Here we report calculated band gap, mean nearest-neighbour distance and effective electron mass for 13 crystals of space group I-42m. All values come from HSE06 calculations run in the unnamed plane-wave code.

| crystal | band gap (eV) | mean nearest-neighbour distance (Å) | electron mass (mₑ) |
|---|---|---|---|
| Zn2GaAgTe4 | 1.623 | 2.663 | 0.107 |
| CdAg2GeTe4 | 0.565 | 2.690 | 0.070 |
| HfZnCu2S4 | 2.385 | 2.349 | 0.635 |
| Al2CuAgTe4 | 1.482 | 2.633 | 0.152 |
| Ag2HgSnSe4 | 0.433 | 2.598 | 0.057 |
| Zn2AlAgTe4 | 1.979 | 2.658 | 0.130 |
| GaAgHg2Te4 | 0.558 | 2.714 | 0.044 |
| Cu2HgSiSe4 | 1.012 | 2.381 | 0.113 |
| Zn2AlAuTe4 | 1.636 | 2.653 | 0.105 |
| NaZn2AlTe4 | 2.102 | 2.682 | 0.155 |
| Mg2GaAgSe4 | 2.474 | 2.490 | 0.172 |
| Ca2GaAgSe4 | 2.297 | 2.568 | 0.224 |
| Cu2HgGeTe4 | 0.433 | 2.624 | 0.047 |

The mean band gap is 0.609 eV among the 4 entries that contain mercury and 1.838 eV among those that do not. On the whole, the effective electron mass rises with the band gap. Compare Zn2AlAuTe4 and Al2CuAgTe4. Zn2AlAuTe4 has the larger band gap, 1.636 eV against 1.482 eV, yet the effective electron mass of Zn2AlAuTe4, at 0.105 mₑ, is smaller than the 0.152 mₑ of Al2CuAgTe4.